The table below lists the band gap and electron affinity of 8 sheets that contain sulfur. All values were calculated with PBE in CP2K 2026.2. All structures were first relaxed with PBE+D3(BJ). Only then were the listed properties calculated, with a different method.

```
crystal                   form  band gap (eV)  electron affinity (eV)
HfSn2S6           single layer            1.0                     5.8
ZrHfS4                2 layers            1.1                     5.4
Re3S4Cl               2 layers            1.4                     5.2
PtSnS4            single layer            1.3                     4.9
PtS2     turned 180°, S over S            1.4                     4.6
MoS2                  2 layers            1.2                     4.2
NbS2Cl2               2 layers            1.5                     4.0
WS2      turned 180°, S over S            1.7                     3.6
```

The electron affinity and the band gap tend to run in opposite directions here. Where the electron affinity is larger, the band gap is mostly smaller. Re3S4Cl and MoS2 show an exception. The electron affinity is larger for Re3S4Cl (5.2 eV, against 4.2 eV for MoS2), yet the band gap of Re3S4Cl is larger: 1.4 eV against 1.2 eV. Among these crystals the electron affinity is largest for HfSn2S6 and smallest for WS2, with values of 5.8 eV and 3.6 eV.